# Results for crystals of space group P4/mmm: longitudinal speed of sound and Young's modulus

We computed longitudinal speed of sound and Young's modulus with PBE in GPAW 26.7.0 for 7 crystals of space group P4/mmm, and the table gives the results.

```
crystal     longitudinal speed of sound (km/s)  Young's modulus (GPa)
BaSrZr2O6                                6.946                 227.95
ZrHfPb2O6                                5.514                 211.02
NiCu                                     5.335                 167.02
Ba2SeS                                   3.913                  57.83
CuAu                                     3.619                  97.37
Ag2BrCl                                  2.980                  22.88
CsRbSn2Br6                               2.821                  21.97
```

As a rule, crystals with a higher longitudinal speed of sound here also have a higher Young's modulus, though not every pair follows it. The tendency does not hold for Ba2SeS and CuAu. The longitudinal speed of sound is 3.913 km/s for Ba2SeS and 3.619 km/s for CuAu, while the Young's modulus is 57.83 GPa and 97.37 GPa respectively, so the Young's modulus of Ba2SeS is lower.